This table covers 13 crystals of space group R-3m. Their volume per atom and minimum optical phonon frequency come from PET-MAD-S 1.6+D3(BJ) calculations run in UPET.

| crystal | volume per atom (Å³) | min. optical phonon at Γ (cm⁻¹) |
|---|---|---|
| AgHF2 | 13.6 | 110 |
| BaSr3F8 | 16.9 | 58 |
| Sb2Se3 | 27.1 | 53 |
| K4ZnAs2 | 35.2 | 41 |
| As2S3 | 20.3 | 40 |
| K4HgAs2 | 37.0 | 34 |
| LuTlO2 | 16.0 | 20 |
| Li2TiWF12 | 15.3 | -49 |
| LiAgSb2F12 | 16.9 | -57 |
| KLiSb2F12 | 17.9 | -64 |
| BaHgCl2F2 | 25.4 | -101 |
| BaCdCl2F2 | 24.1 | -135 |
| BaZnCl2F2 | 23.2 | -176 |

K4HgAs2 has the largest volume per atom, 37.0 Å³, while AgHF2 has the smallest, 13.6 Å³. The minimum optical phonon frequency does not follow the volume per atom in any clear way here. Down the group, the volume per atom rises without a break: BaZnCl2F2 23.2 Å³, BaCdCl2F2 24.1 Å³, BaHgCl2F2 25.4 Å³.

Negative entries among the phonon frequencies correspond to imaginary modes. A structure with an imaginary frequency is not stable in its present form.